Results for copper vacancies: outward shift of the neighbours, maximum shift of a host atom and defect formation energy

The following table contains 15 copper vacancies. For each, the outward shift of the neighbours, maximum shift of a host atom and defect formation energy were computed with r2SCAN in VASP 6.6.1.

\begin{tabular}{lrrrrr}
\hline
crystal & crystal structure & defect & mean outward shift of neighbours (Å) & max. shift of a host atom (Å) & defect formation energy (eV) \\
\hline
SrHfCu10 & P6/mmm & Cu vacancy (site 1 of 3), cell of 35 atoms & -0.1 & 0.127 & 1.412 \\
CdCu2SnTe4 & I-42m & Cu vacancy, cell of 31 atoms & -0.1 & 0.117 & 0.434 \\
CuPd & CsCl type & Cu vacancy, cell of 31 atoms & -0.1 & 0.054 & 1.436 \\
Al2Cu & I4/mcm & Cu vacancy, cell of 23 atoms & 0.0 & 0.077 & 0.680 \\
CeCu2Si2 & I4/mmm & Cu vacancy, cell of 24 atoms & 0.0 & 0.066 & 1.192 \\
Al3CoCuIr & P4mm & Cu vacancy, cell of 23 atoms & 0.0 & 0.069 & 0.584 \\
CuAgS & Cmcm & Cu vacancy, cell of 23 atoms & 0.0 & 0.292 & 0.292 \\
NaCuSe & P4/nmm & Cu vacancy, cell of 23 atoms & 0.0 & 0.155 & -0.084 \\
Al6CuPt2 & P-3m1 & Cu vacancy, cell of 35 atoms & 0.0 & 0.032 & 1.711 \\
CsCu4S3 & P4/mmm & Cu vacancy, cell of 31 atoms & 0.0 & 0.158 & 0.372 \\
Al7Cu & C2/m & Cu vacancy, cell of 31 atoms & 0.0 & 0.037 & 0.775 \\
CrCuS2 & R3m & Cu vacancy, cell of 27 atoms & 0.0 & 0.107 & 0.360 \\
Cu3N & ReO3 type & Cu vacancy, cell of 31 atoms & 0.0 & 0.066 & 0.596 \\
NaCu4S4 & P-3m1 & Cu vacancy (4-fold site), cell of 35 atoms & 0.0 & 0.065 & 0.928 \\
SrCuP & P6\_3/mmc & Cu vacancy, cell of 23 atoms & 0.1 & 0.089 & 0.635 \\
\hline
\end{tabular}

- At the two ends of the range in defect formation energy are the Cu vacancy in NaCuSe, with -0.084 eV, and the Cu vacancy in Al6CuPt2, with 1.711 eV.
- As a rule, the crystals whose maximum shift of a host atom is larger are those whose defect formation energy is lower. The tendency is not without exceptions.
- One departure from the trend concerns the Cu vacancy in SrHfCu10 and the Cu vacancy in Cu3N. With a maximum shift of a host atom of 0.127 Å, the Cu vacancy in SrHfCu10 lies above the Cu vacancy in Cu3N at 0.066 Å, but its defect formation energy, 1.412 eV, is higher than that of the Cu vacancy in Cu3N, 0.596 eV.

The defects considered are neutral. Their energies are given relative to the pure elements, with which atoms are exchanged.